Shear modulus, formation energy, volume per atom and density for crystals of three elements

I calculated the shear modulus, formation energy, volume per atom and density for 13 crystals of three elements with PET-MAD-S 1.6, using UPET 0.3.1, and list the results below.

| crystal | structure | shear modulus (GPa) | formation energy (eV/atom) | volume per atom (Å³) | density (g/cm³) |
|---|---|---|---|---|---|
| Al3AsP2 | Cc | 45 | -0.693 | 21.29 | 2.83 |
| Si8Ge7C | C2 | 59 | 0.076 | 19.54 | 3.96 |
| Si5SnC6 | Pm | 158 | -0.081 | 11.25 | 4.07 |
| Al2TeC | R3m | 48 | -0.072 | 19.23 | 4.18 |
| Sr3CdF8 | C2/m | 28 | -3.821 | 15.34 | 4.76 |
| GaInF6 | R-3 | 34 | -2.879 | 12.87 | 4.82 |
| ScNbB2 | Pmn2_1 | 147 | -0.766 | 12.14 | 5.45 |
| InCuSe2 | R3m | 20 | -0.506 | 24.45 | 5.71 |
| BaSrGe6 | Fm-3m | 30 | -0.019 | 23.40 | 5.86 |
| LaSiGe | I-4m2 | 22 | -0.706 | 22.44 | 5.91 |
| GeSn3Te4 | Pm-3m | 22 | -0.194 | 31.18 | 6.25 |
| Pb2SeS | P4/mmm | 25 | -0.685 | 28.16 | 7.75 |
| Th4As3P | Im-3m | 13 | -1.202 | 23.68 | 10.38 |

I see a general tendency for the shear modulus to decrease as the volume per atom increases. The tendency does not hold for Al3AsP2 and Sr3CdF8. Although Al3AsP2 has the larger volume per atom, 21.29 Å³ compared with 15.34 Å³, its shear modulus of 45 GPa is higher than the 28 GPa of Sr3CdF8. Among the 3 entries that contain carbon, the shear modulus averages 88 GPa. The remaining crystals average 39 GPa.